Mean nearest-neighbour distance, minimum direct gap and lattice parameter b for crystals of space group P-1 that contain hydrogen

The table lists 9 crystals of space group P-1 that contain hydrogen with their mean nearest-neighbour distance, minimum direct gap and lattice parameter b, calculated with PBEsol in VASP 6.6.1.

```
crystal	mean nearest-neighbour distance (Å)	minimum direct gap (eV)	b (Å)
Ca2MgP2H4O10	1.485	5.65	5.70
NaP3H2O9	1.466	5.49	7.30
Ca2MgAs2H4O10	1.558	4.01	5.89
Na5H7Se4O18	1.513	3.32	7.30
LiHC2O2	1.325	3.22	4.92
NaAs3H2O9	1.563	2.80	7.56
Ca2MgSb2H4O10	1.635	2.77	6.13
Ca2MgBi2H4O10	1.688	1.49	5.99
Li2TiZnH8	1.751	1.18	5.72
```

Of all entries, the lattice parameter b is largest for NaAs3H2O9, at 7.56 Å, and smallest for LiHC2O2, at 4.92 Å. The mean nearest-neighbour distance is of no clear help in judging the lattice parameter b for these crystals.